**Work function, mean nearest-neighbour distance, surface energy and density of states near the Fermi level across films that contain silicon**

I ran LDA calculations in GPAW 26.7.0 for 18 films that contain silicon. The table gives their work function, mean nearest-neighbour distance, surface energy and density of states near the Fermi level.

```
crystal          crystal structure    film  work function (eV)  mean nearest-neighbour distance (Å)  surface energy (J/m²)  DOS within 0.2 eV of the Fermi level (states/eV per atom)
NbSi2(001)                  I4/mmm  16.3 Å               4.370                               2.5747                    2.0                                                       0.32
CoNiSiGe(110)                 P4mm   8.9 Å               5.055                               2.2977                    1.3                                                       0.59
TiVSi4(010)                   Amm2   5.1 Å               4.746                               2.4487                    2.2                                                       0.75
ScCoSi(010)                   Pnma   5.9 Å               4.396                               2.3593                    2.4                                                       0.92
NbNiSi(110)           half-Heusler   9.8 Å               4.819                               2.3533                    2.1                                                       0.43
MoSi2(001)                  I4/mmm  11.7 Å               4.599                               2.5275                    2.7                                                       0.35
HfSi(100)                     Pnma  17.0 Å               3.083                               2.5341                    2.8                                                       0.44
Si4GeC(010)                   Imm2   3.6 Å               4.851                               2.1921                    1.1                                                       0.37
TiTaSi2Ge2(110)               F222   6.3 Å               4.780                               2.4501                    2.0                                                       0.56
TiMoSi4(110)                  F222   6.0 Å               4.485                               2.4292                    2.7                                                       0.62
TaSiGe(010)                   Fdd2   4.4 Å               4.465                               2.5265                    2.1                                                       0.57
WSi2(110)                   I4/mmm   4.5 Å               4.621                               2.5172                    2.6                                                       0.71
CoSi2(111)                fluorite   6.1 Å               5.279                               2.2637                    1.7                                                       0.56
NiPdSiGe(010)               Pmn2_1   5.5 Å               4.968                               2.3234                    1.7                                                       0.59
TiSiGe(010)                   Fdd2   6.4 Å               4.189                               2.5688                    2.1                                                       0.97
TiWSi4(110)                   F222   6.0 Å               4.518                               2.4306                    2.8                                                       0.63
ZrTiSi2(010)                P2_1/m   5.5 Å               4.137                               2.4692                    2.2                                                       0.54
TiSi2(001)                    Cmcm   7.1 Å               4.662                               2.4369                    2.0                                                       0.45
```

- The largest work function belongs to CoSi2(111), with 5.279 eV. The smallest belongs to HfSi(100), with 3.083 eV.
- Crystals with a larger work function mostly have a smaller mean nearest-neighbour distance. It is a tendency, not a strict rule.
- Compare TiTaSi2Ge2(110) with ScCoSi(010). TiTaSi2Ge2(110) has the larger work function of the two, 4.780 eV against 4.396 eV. Its mean nearest-neighbour distance is still larger, 2.4501 Å against 2.3593 Å.
- Averaged over the 3 crystals that contain nickel, the work function is 4.947 eV. For the rest it is 4.479 eV.